Listed: 15 oxygen vacancies, with their defect formation energy and gap between filled and empty levels from PBEsol calculations in VASP.

| crystal | crystal structure | defect | defect formation energy (eV) | gap between filled and empty levels (eV) |
|---|---|---|---|---|
| MgZn5O6 | R3 | O vacancy (site 3 of 4), cell of 23 atoms | 4.4 | 1.4 |
| SiGeO4 | C222_1 | O vacancy (site 2 of 2), cell of 23 atoms | 4.0 | 4.5 |
| ZrHfGe2O8 | I-4 | O vacancy (site 2 of 2), cell of 23 atoms | 4.1 | 2.7 |
| Al3GaO6 | Cm | O vacancy (site 6 of 6), cell of 29 atoms | 6.6 | 2.6 |
| NaAl3H6Se2O14 | R-3m | O vacancy (2-fold site), cell of 25 atoms | 1.1 | 3.3 |
| K2TaNbO6 | Pmm2 | O vacancy (site 5 of 5), cell of 29 atoms | 5.3 | 0.0 |
| NaGaO2 | R-3m | O vacancy, cell of 27 atoms | 5.3 | 2.1 |
| Mg4ZrTiO8 | C2/m | O vacancy (next to 3 Mg and 1 Ti), cell of 27 atoms | 6.3 | 0.1 |
| Mg4ZnO5 | R-3m | O vacancy (site 2 of 3), cell of 39 atoms | 6.9 | 1.0 |
| ZrSi3O8 | P3 | O vacancy (site 4 of 4), cell of 35 atoms | 5.9 | 3.3 |
| Rb2WO4 | C2/m | O vacancy (site 2 of 3), cell of 27 atoms | 5.1 | 2.3 |
| Al4SiO8 | C2/m | O vacancy (next to 3 Al), cell of 25 atoms | 6.3 | 3.6 |
| Li3TaO4 | I-43m | O vacancy (next to 3 Li and 3 Ta), cell of 31 atoms | 6.0 | 1.6 |
| YScSi2O7 | C2 | O vacancy (site 3 of 4), cell of 32 atoms | 5.6 | 3.8 |
| HfTiPb2O6 | P4mm | O vacancy (next to 1 Ti), cell of 39 atoms | 5.1 | 0.4 |

Range of the gap between filled and empty levels: from 0.0 eV for the O vacancy in K2TaNbO6 to 4.5 eV for the O vacancy in SiGeO4. Sorting by defect formation energy gives no clear order in the gap between filled and empty levels. Average gap between filled and empty levels of the 4 crystals that contain silicon: 3.8 eV. Of the others: 1.6 eV. Defect energies are given for neutral defects, with atoms exchanged with the pure elements.